Calculated density and volume per atom of crystals of space group C2/c that contain oxygen

The table lists the density and volume per atom of 10 crystals of space group C2/c that contain oxygen. The values were calculated with rigid-ion Morse in LAMMPS. The column for mean atomic mass is taken from the formula of each crystal. It is not a calculated result.

| crystal | mean atomic mass (u) | density (g/cm³) | volume per atom (Å³) |
|---|---|---|---|
| MgZnO2 | 30.4 | 5.44 | 9.3 |
| CaSn2O5 | 44.7 | 5.22 | 14.2 |
| Sr2MnO3 | 46.4 | 4.80 | 16.0 |
| CaGe2O5 | 33.2 | 4.66 | 11.8 |
| Li2ZrO3 | 25.5 | 4.20 | 10.1 |
| CaZnSi2O6 | 25.8 | 3.85 | 11.1 |
| CaSi2O5 | 22.0 | 3.48 | 10.5 |
| SrAl4O7 | 25.6 | 3.40 | 12.5 |
| Al2Si2O7 | 20.2 | 3.26 | 10.3 |
| MgSiO3 | 20.1 | 3.02 | 11.0 |

The density of MgZnO2 is 5.44 g/cm³. This is the highest value in the table. The density of MgSiO3 is the lowest, at 3.02 g/cm³. Most crystals with a higher density also show a higher mean atomic mass. MgZnO2 and Sr2MnO3 are an exception. MgZnO2 has the higher density (5.44 g/cm³ against 4.80 g/cm³). Yet its mean atomic mass is lower, at 30.4 u against 46.4 u. Density equals mean atomic mass divided by volume per atom. The mean atomic mass of Sr2MnO3 is larger than that of MgZnO2. Its volume per atom is also larger, 16.0 Å³ against 9.3 Å³. The volume wins, and Sr2MnO3 is the less dense crystal.